**Calculated maximum atomic spin moment and density of states near the Fermi level of films that contain manganese**

Each row of the table below is one of 20 films that contain manganese. The columns give the maximum atomic spin moment and density of states near the Fermi level, which we calculated with PBEsol in SIESTA. As a first step, done beforehand, the crystal structures had been relaxed with PBE.

| crystal | crystal structure | film | max. spin moment of an atom (μB) | DOS within 0.2 eV of the Fermi level (states/eV per atom) |
|---|---|---|---|---|
| MnPtSb(110) | half-Heusler | 4.4 Å | 4.3 | 0.7 |
| MnGaGe(100) | P4/nmm | 9.9 Å | 2.8 | 0.5 |
| MnNi3(111) | Cu3Au type | 4.1 Å | 3.7 | 1.2 |
| MnInNi2(110) | Heusler | 4.3 Å | 3.9 | 0.7 |
| MnFeNi2(100) | I-4m2 | 5.3 Å | 3.9 | 1.1 |
| MnGe(001) | P2_13 | 7.1 Å | 3.1 | 0.7 |
| MnFe6(100) | C2/m | 13.3 Å | 2.9 | 1.1 |
| Mn3Ni2O5(001) | – | 11 Å, Ni at the surface | 4.2 | 0.8 |
| MnFeCo2(010) | Immm | 6.1 Å | 3.5 | 1.0 |
| MnGa(101) | P4/mmm | 8.7 Å | 3.2 | 0.6 |
| Mn3Cu2O5(001) | – | 11 Å, Cu at the surface | 4.3 | 0.4 |
| MnSi(001) | P2_13 | 9.0 Å | 2.8 | 0.6 |
| Mn3Co2O5(001) | – | 11 Å, Co at the surface | 4.2 | 0.7 |
| NbMnAs2(10-10) | P-3m1 | 9.3 Å | 3.6 | 0.7 |
| MnNiSb(110) | half-Heusler | 4.2 Å | 4.1 | 0.7 |
| MnMo(100) | Cmmm | 10.9 Å | 3.7 | 0.9 |
| MnCdTe2(10-10) | P-3m1 | 14.7 Å | 4.4 | 0.3 |
| Mn2ZnAl(110) | P4/mmm | 5.8 Å | 3.5 | 0.8 |
| MnCu5(001) | P2/m | 19.0 Å | 3.6 | 0.4 |
| MnGaFePt(110) | F-43m | 6.3 Å | 3.9 | 1.2 |

Sorting the crystals by density of states near the Fermi level did not put the maximum atomic spin moment in any clear order. Among the crystals, 3 contain oxygen. Their mean maximum atomic spin moment was 4.2 μB, while the others had a mean maximum atomic spin moment of 3.6 μB.